Listed below are the distance to the site's neighbours, substitution energy and maximum gap near the Fermi level of 9 sulfur-doped crystals, as calculated with r2SCAN in VASP 6.6.1.

```
crystal   crystal structure                            defect  mean distance to neighbours (Å)  substitution energy (eV)  max. gap near the Fermi level (eV)
Al2GaF9                Cmmm         S-doped, cell of 24 atoms                           2.2071                       7.0                               2.279
AlAgO2             P6_3/mmc         S-doped, cell of 32 atoms                           2.2534                       4.2                               1.869
CdCl2                     –  S-doped, sheet, cell of 36 atoms                           2.5906                       2.7                               2.945
Sc3AlN4                Cmmm         S-doped, cell of 32 atoms                           2.3897                       2.1                               0.614
Sc5AlN6                P2/m         S-doped, cell of 24 atoms                           2.4045                       1.9                               0.510
CsBa2PI2              P-6m2         S-doped, cell of 24 atoms                           3.3908                       1.0                               1.571
YSc5N6                 P2/m         S-doped, cell of 24 atoms                           2.4496                       0.9                               0.330
YSc2N3                 P2/m         S-doped, cell of 24 atoms                           2.4958                       0.5                               0.374
Cd2TeSe                P3m1         S-doped, cell of 36 atoms                           2.6039                       0.0                               0.557
```

At the top end of the substitution energy range stands S-doped Al2GaF9 with 7.0 eV. The bottom end is S-doped Cd2TeSe with 0.0 eV. A higher substitution energy usually goes with a larger maximum gap near the Fermi level in this table, with some exceptions. Not every pair follows this. S-doped YSc5N6 has a higher substitution energy than S-doped Cd2TeSe, 0.9 eV against 0.0 eV, yet its maximum gap near the Fermi level is smaller: 0.330 eV against 0.557 eV.

For the defects, which are all neutral, energies are given relative to the pure elements as the source and sink of atoms.